In this section we compare 11 crystals that contain silicon. With r2SCAN in the unnamed plane-wave code, we calculate their elastic constant C44, basal-plane Drude plasma energy and c-axis product of resistivity and mean free path, which the table lists.

| crystal | structure | C44 (GPa) | basal-plane Drude plasma energy (eV) | c-axis product of resistivity and mean free path (×10⁻¹⁶ Ω m²) |
|---|---|---|---|---|
| SrSi2 | CdI2 type | 46.52 | 3.15 | 56.499 |
| MoSiGe | P4/nmm | 185.91 | 2.01 | 53.269 |
| WMoSi2Ge2 | P4/mmm | 190.40 | 2.28 | 47.340 |
| HfWSi | P3m1 | 88.96 | 3.43 | 43.753 |
| SrCdSi | P-6m2 | 23.91 | 3.10 | 42.587 |
| Nb2SiC | P-6m2 | 131.62 | 3.40 | 36.272 |
| ZrMoSi2 | R-3m | 98.14 | 4.23 | 36.248 |
| WSiAs | P4/nmm | 96.50 | 4.70 | 16.788 |
| TaSiC2 | P-4m2 | 77.37 | 5.03 | 15.055 |
| W2SiC | P-6m2 | 236.74 | 3.54 | 10.641 |
| HfNiRuSi2 | I-4m2 | 97.33 | 4.03 | 8.964 |

The elastic constant C44 ranges from 23.91 GPa for SrCdSi up to 236.74 GPa for W2SiC. The elastic constant C44 does not follow the basal-plane Drude plasma energy in any clear way here. Averaged over the 4 crystals that contain tungsten, the elastic constant C44 is 153.15 GPa. For the remaining crystals, the mean is 94.40 GPa.